# Values of density, basal-plane lattice thermal conductivity at 300 K, mean nearest-neighbour distance and maximum zone-centre phonon frequency without LO shift for crystals that contain tellurium

For 7 crystals that contain tellurium, the density, basal-plane lattice thermal conductivity at 300 K, mean nearest-neighbour distance and maximum zone-centre phonon frequency without LO shift were computed with r2SCAN using the unnamed plane-wave code, and the results are given in the table. Calculations of this kind do not show whether all of these crystals can be made, and some of them exist only on paper.

```json
[
  {"crystal": "Zn5Te2Se3 (R3m)", "density (g/cm³)": 5.433, "basal-plane lattice thermal conductivity at 300 K (W/(m K))": 10.96, "mean nearest-neighbour distance (Å)": 2.489, "max. phonon at Γ, no LO shift (cm⁻¹)": 235.60},
  {"crystal": "Zn4Te3Se (P-4m2)", "density (g/cm³)": 5.551, "basal-plane lattice thermal conductivity at 300 K (W/(m K))": 12.41, "mean nearest-neighbour distance (Å)": 2.585, "max. phonon at Γ, no LO shift (cm⁻¹)": 209.41},
  {"crystal": "MgCu2GeTe4 (I-42m)", "density (g/cm³)": 5.359, "basal-plane lattice thermal conductivity at 300 K (W/(m K))": 6.91, "mean nearest-neighbour distance (Å)": 2.611, "max. phonon at Γ, no LO shift (cm⁻¹)": 262.48},
  {"crystal": "GaCuHg2Te4 (I-4)", "density (g/cm³)": 6.972, "basal-plane lattice thermal conductivity at 300 K (W/(m K))": 1.48, "mean nearest-neighbour distance (Å)": 2.650, "max. phonon at Γ, no LO shift (cm⁻¹)": 201.76},
  {"crystal": "Cd4Te2SeS (P3m1)", "density (g/cm³)": 5.459, "basal-plane lattice thermal conductivity at 300 K (W/(m K))": 3.68, "mean nearest-neighbour distance (Å)": 2.677, "max. phonon at Γ, no LO shift (cm⁻¹)": 268.28},
  {"crystal": "Cd5Te2Se3 (R3m)", "density (g/cm³)": 5.589, "basal-plane lattice thermal conductivity at 300 K (W/(m K))": 4.35, "mean nearest-neighbour distance (Å)": 2.690, "max. phonon at Γ, no LO shift (cm⁻¹)": 193.82},
  {"crystal": "ZnCd2Te3 (P3m1)", "density (g/cm³)": 5.649, "basal-plane lattice thermal conductivity at 300 K (W/(m K))": 4.47, "mean nearest-neighbour distance (Å)": 2.743, "max. phonon at Γ, no LO shift (cm⁻¹)": 178.35}
]
```

At 268.28 cm⁻¹, Cd4Te2SeS has the highest maximum zone-centre phonon frequency without LO shift in the table, and ZnCd2Te3, at 178.35 cm⁻¹, has the lowest. In most cases, a crystal with a higher maximum zone-centre phonon frequency without LO shift than another has the lower density of the two. The tendency does not hold for GaCuHg2Te4 and Cd5Te2Se3: GaCuHg2Te4 has the higher maximum zone-centre phonon frequency without LO shift of the two, 201.76 cm⁻¹ against 193.82 cm⁻¹, but its density, 6.972 g/cm³, is higher than that of Cd5Te2Se3, 5.589 g/cm³.